### Band gaps for a set of crystals that contain silver

For this part of the work we calculated the band gaps of 12 crystals that contain silver, using HSE06 as implemented in Quantum ESPRESSO, and the results are collected in the table below. The geometries entering these calculations come from an earlier relaxation with PBEsol. No calculation stands behind the mean atomic mass, which we obtained from the formula of each crystal.

| crystal | structure | band gap (eV) | mean atomic mass (u) |
|---|---|---|---|
| Cs2ScAgCl6 | Fm-3m | 4.884 | 63.13 |
| Cs2LiAgCl4 | P4mm | 4.030 | 65.30 |
| CsAgCl2 | P4/nmm | 3.650 | 77.92 |
| ScAgO2 | P6_3/mmc | 3.627 | 46.21 |
| AgCNO | R3m | 3.181 | 37.47 |
| LiAg2BrCl2 | P3m1 | 3.098 | 62.25 |
| AgNbO3 | C2/m | 3.066 | 49.75 |
| ZnAg2SiS4 | I-4 | 2.811 | 54.68 |
| AgCl | rock salt | 2.248 | 71.66 |
| CdAg2SiS4 | I-42m | 2.055 | 60.56 |
| AgBr | rock salt | 1.842 | 93.89 |
| NaAgO | P4/nmm | 0.679 | 48.95 |

Of all the entries, Cs2ScAgCl6 shows the largest band gap, namely 4.884 eV, and NaAgO the smallest, namely 0.679 eV. No consistent trend links the band gap to the mean atomic mass across these crystals. If we group together the 3 crystals that contain caesium, their mean band gap comes to 4.188 eV, while the other crystals average 2.512 eV.